For each of 12 crystals that contain aluminium, the Young's modulus and elastic constant C44 were calculated using MACE-MPA-0 as implemented in MACE, and the results are collected in the following table.

| crystal | Young's modulus (GPa) | C44 (GPa) |
|---|---|---|
| AlGaO3 (R3c) | 296.68 | 105.62 |
| AlCo3 (Cu3Au type) | 140.32 | 104.67 |
| TiAlIr (I4mm) | 192.31 | 75.14 |
| MnAlAgPt (F-43m) | 73.53 | 71.52 |
| TaAl2Cu (I-4m2) | 125.20 | 71.21 |
| ScAlN2 (P3m1) | 155.19 | 50.17 |
| Al2CoCu (P3m1) | 121.81 | 43.17 |
| Al8P7N (R3m) | 94.92 | 36.97 |
| Al3SbAs2 (P3m1) | 76.67 | 26.17 |
| AlAgS2 (I-42d) | 49.47 | 25.40 |
| Al3CuAg (P3m1) | 63.98 | 25.22 |
| BaTiAl2O6 (R-3) | 113.97 | 17.28 |

On the whole, the elastic constant C44 tends to be higher where the Young's modulus is higher. Al2CoCu and MnAlAgPt provide a counterexample. The Young's modulus of Al2CoCu is higher (121.81 GPa against 73.53 GPa), but the elastic constant C44 of Al2CoCu is lower (43.17 GPa against 71.52 GPa). The same departure from the trend is seen for BaTiAl2O6 and Al3SbAs2: the Young's modulus is higher for BaTiAl2O6 (113.97 GPa) than for Al3SbAs2 (76.67 GPa), but the elastic constant C44 of BaTiAl2O6 (17.28 GPa) is lower than that of Al3SbAs2 (26.17 GPa). The values of elastic constant C44 span the interval between 17.28 GPa, for BaTiAl2O6, and 105.62 GPa, for AlGaO3.